This table gives calculated surface energy and density of states near the Fermi level for 10 films with (010) faces. The method is PBEsol, and the calculations were done in VASP 6.6.1.

```
crystal         crystal structure    film  surface energy (J/m²)  DOS within 0.2 eV of the Fermi level (states/eV per atom)
CoNiRu(010)                  Imm2   7.1 Å                   3.17                                                      1.786
CoNiSi(010)                  Pnma   7.3 Å                   2.62                                                      1.011
Fe3NiPdPt(010)               Amm2   5.5 Å                   2.43                                                      0.934
TiW4(010)                    Fmmm   9.0 Å                   3.26                                                      0.881
NbIrSi(010)                  Pnma   7.6 Å                   3.14                                                      0.785
TiTa2NbO8(010)               Imm2   6.9 Å                   0.89                                                      0.546
InSn(010)                    C2/m  10.1 Å                   0.49                                                      0.523
In5Sn(010)                   C2/m   5.1 Å                   0.49                                                      0.481
TiVO4(010)                   Cmmm   9.8 Å                   0.53                                                      0.344
Si4GeC(010)                  Imm2   7.3 Å                   1.32                                                      0.201
```

- At one end of the density of states near the Fermi level column stands CoNiRu(010) with 1.786 states/eV per atom. At the other end stands Si4GeC(010) with 0.201 states/eV per atom.
- There is a broad trend in the table. A higher surface energy tends to go with a higher density of states near the Fermi level, though not in every case.
- Compare Si4GeC(010) with InSn(010). With 1.32 J/m² against 0.49 J/m², Si4GeC(010) has the higher surface energy. Its density of states near the Fermi level, however, is lower, at 0.201 states/eV per atom against 0.523 states/eV per atom.
- With 3.17 J/m² and 3.14 J/m², CoNiRu(010) and NbIrSi(010) have almost equal surface energies. Their densities of states near the Fermi level, 1.786 states/eV per atom and 0.785 states/eV per atom, are clearly apart.
- Of the crystals listed, 3 contain nickel. Their mean density of states near the Fermi level is 1.244 states/eV per atom, while the remaining crystals average 0.537 states/eV per atom.